### Crystals of space group P-43m: calculated band gaps

We calculated the band gaps of 13 crystals of space group P-43m with G0W0@PBEsol in VASP 6.6.1. The table gives the values. The geometries came from an earlier relaxation with PBE. The column for mean atomic mass was filled in from the formulas, not from the calculations.

| crystal | mean atomic mass (u) | band gap (eV) |
|---|---|---|
| Ga4As3P | 67 | 1.2 |
| Ga3BP4 | 43 | 1.6 |
| Sc3InN4 | 38 | 2.9 |
| Ga3AlN4 | 37 | 3.4 |
| Be4Se3S | 38 | 3.6 |
| Zn3BeS4 | 42 | 3.8 |
| SiC7 | 14 | 3.8 |
| Be4SeS3 | 26 | 3.8 |
| Li7AgO4 | 18 | 4.1 |
| GaAl3N4 | 26 | 4.8 |
| Na3LiI4 | 73 | 6.1 |
| Na3LiBr4 | 49 | 6.9 |
| Na3LiCl4 | 27 | 8.0 |

In this set, the band gap was largest for Na3LiCl4, with 8.0 eV, and smallest for Ga4As3P, with 1.2 eV. Within this set, knowing the band gap of a crystal said little about its mean atomic mass. The 3 crystals that contain sodium had a mean band gap of 7.0 eV, against 3.3 eV for the remaining crystals. The band gap decreased step by step along Na3LiCl4 8.0 eV, Na3LiBr4 6.9 eV, Na3LiI4 6.1 eV, where only one element changed, going down its group.